## Crystals of three elements: band gap and effective electron mass

The table below lists band gap and effective electron mass for 6 crystals of three elements. All values were calculated at the HISS+SOC level with the unnamed plane-wave code.

| crystal | structure | band gap (eV) | electron mass (mₑ) |
|---|---|---|---|
| MgP2O6 | C2/m | 8.6 | 0.48 |
| MgSb2O6 | C2/m | 4.6 | 0.36 |
| LiGaSe2 | I-42d | 3.6 | 0.26 |
| MgBi2O6 | C2/m | 2.6 | 0.31 |
| Ga5As4P | Imm2 | 2.0 | 0.09 |
| In5As4P | Imm2 | 0.9 | 0.05 |

A larger effective electron mass mostly goes with a larger band gap in this set. A counterexample is MgBi2O6 against LiGaSe2: its effective electron mass is larger (0.31 mₑ against 0.26 mₑ), but its band gap of 2.6 eV is smaller than the 3.6 eV of LiGaSe2. The effective electron mass ranges from 0.05 mₑ for In5As4P to 0.48 mₑ for MgP2O6. For the 3 crystals in the table that contain oxygen, the effective electron mass averages 0.38 mₑ. The remaining crystals average 0.13 mₑ.